## Computed maximum gap near the Fermi level and change in volume per atom for aluminium-doped crystals that contain sulfur

This table covers 16 aluminium-doped crystals that contain sulfur. For each crystal it gives the maximum gap near the Fermi level and change in volume per atom. The values come from calculations with r2SCAN in the unnamed plane-wave code.

```
crystal        crystal structure                      defect  max. gap near the Fermi level (eV)  change in volume (%)
SnPbTeS                      R3m  Al-doped, cell of 28 atoms                                 0.8                  -2.9
In2S3                       R-3c  Al-doped, cell of 30 atoms                                 1.2                  -2.0
Pb3Se2S                     Immm  Al-doped, cell of 30 atoms                                 0.8                  -1.5
InCd2AgS4                  I-42m  Al-doped, cell of 40 atoms                                 1.2                  -1.5
Pb7Se2S5                     P-1  Al-doped, cell of 28 atoms                                 0.9                  -0.7
MgS                       P6_3mc  Al-doped, cell of 48 atoms                                 3.8                  -0.6
Cd4SeS3                     Pmm2  Al-doped, cell of 32 atoms                                 1.3                  -0.6
Cd3Hg2SeS4                 I-4m2  Al-doped, cell of 30 atoms                                 0.4                  -0.5
Cd5HgSe5S                     R3  Al-doped, cell of 24 atoms                                 0.8                  -0.5
CuIrGeS4                    Imma  Al-doped, cell of 28 atoms                                 0.8                  -0.1
CdSbS2Br                    C2/m  Al-doped, cell of 30 atoms                                 1.7                   0.1
Pb2SeS                    P4/mmm  Al-doped, cell of 32 atoms                                 0.7                   0.2
Zn5Se2S3                   I-4m2  Al-doped, cell of 50 atoms                                 2.1                   1.0
Zn3Hg3Te2Se3S               P31m  Al-doped, cell of 36 atoms                                 0.3                   1.3
Zn2GaCuS4                  I-42m  Al-doped, cell of 32 atoms                                 1.7                   1.4
CsCSN                       Pnma  Al-doped, cell of 32 atoms                                 1.6                   2.6
```

No crystal in the table has a maximum gap near the Fermi level above that of Al-doped MgS, which is 3.8 eV. No crystal has one below that of Al-doped Zn3Hg3Te2Se3S, which is 0.3 eV. There is no clear link between the change in volume per atom and the maximum gap near the Fermi level in this set. Take the 3 crystals that contain mercury. Their maximum gaps near the Fermi level average 0.5 eV. The remaining crystals average 1.4 eV.